### Minimum optical phonon frequency, density and maximum zone-centre phonon frequency without LO shift of crystals of space group Amm2 that contain cadmium

This table holds calculated minimum optical phonon frequency, density and maximum zone-centre phonon frequency without LO shift for 9 crystals of space group Amm2 that contain cadmium. The method is PET-OMat-S, the program UPET.

| crystal | min. optical phonon at Γ (cm⁻¹) | density (g/cm³) | max. phonon at Γ, no LO shift (cm⁻¹) |
|---|---|---|---|
| Zn2CdSnO4 | -37 | 5.548 | 505 |
| MgZnCd2O4 | 60 | 5.414 | 493 |
| Y2Mg3Cd5 | -35 | 5.433 | 317 |
| Al11Cd | 48 | 3.297 | 299 |
| Cd3NiS4 | 40 | 4.620 | 296 |
| MnCd3S4 | 38 | 4.315 | 283 |
| MgZnCd2Se4 | 38 | 4.760 | 280 |
| Cd3PbSe4 | 22 | 5.499 | 165 |
| Cd3PbTe4 | 17 | 5.554 | 128 |

A higher minimum optical phonon frequency tends to go with a lower density. MgZnCd2O4 and MnCd3S4 run against this: MgZnCd2O4 has the higher minimum optical phonon frequency (60 cm⁻¹ against 38 cm⁻¹), yet its density is higher (5.414 g/cm³ against 4.315 g/cm³). The minimum optical phonon frequency ranges from -37 cm⁻¹ for Zn2CdSnO4 to 60 cm⁻¹ for MgZnCd2O4. Negative entries in the table denote imaginary frequencies. Where one appears, the structure is not stable in this form.